What follows is a table of 17 crystals that contain aluminium together with their transverse speed of sound, longitudinal speed of sound and bulk modulus, each value calculated with PET-OMat-S in UPET 0.3.1.

```
crystal                transverse speed of sound (km/s)  longitudinal speed of sound (km/s)  bulk modulus (GPa)
AlCo2Ni (Pmmm)                                     3.05                                5.93                 169
Al3GaSbAs3 (R3m)                                   2.97                                5.12                  59
Al8Co3Ru5 (Pmmm)                                   3.72                                6.63                 184
TiAl3CoNiRh2 (Amm2)                                2.61                                5.75                 170
Al4Ni3Cu (P4/mmm)                                  3.39                                6.36                 148
NbCr2Al2MoC2 (P3m1)                                4.18                                7.13                 167
MnAl2 (P4/mmm)                                     4.27                                7.04                  95
AlGaAsN (I2_12_12_1)                               3.63                                6.25                 101
AlCo2Rh (Immm)                                     3.08                                5.91                 184
Al3GaSb2As2 (Fmm2)                                 2.78                                4.85                  55
AlGaSbAs (Pm)                                      2.66                                4.60                  53
AlWC2 (P-6m2)                                      3.21                                6.37                 223
AlCuAg (half-Heusler)                              0.95                                3.84                  86
Al8GaInAs10 (Cm)                                   3.09                                5.37                  64
CrAlCdS4 (Imma)                                    2.84                                5.63                  80
NbAl3Mo4 (P4/mmm)                                  3.05                                5.90                 163
AlGaInP3 (Pmm2)                                    3.31                                5.82                  72
```

The highest transverse speed of sound in this set belongs to MnAl2 (4.27 km/s), and the lowest transverse speed of sound belongs to AlCuAg (0.95 km/s). As a broad tendency, the crystals with a higher transverse speed of sound are also the ones with a higher longitudinal speed of sound, though not in every case. The comparison between Al3GaSbAs3 and TiAl3CoNiRh2 departs from this pattern, since Al3GaSbAs3 has the higher transverse speed of sound, 2.97 km/s against 2.61 km/s, while its longitudinal speed of sound is lower, 5.12 km/s against 5.75 km/s. Another case that does not follow the tendency involves AlGaInP3 and AlCo2Ni. The transverse speed of sound of AlGaInP3 is higher (3.31 km/s against 3.05 km/s), but its longitudinal speed of sound of 5.82 km/s is lower than that of AlCo2Ni, which is 5.93 km/s. The calculations say nothing about whether each of these crystals can be made, and a number of them exist only on paper.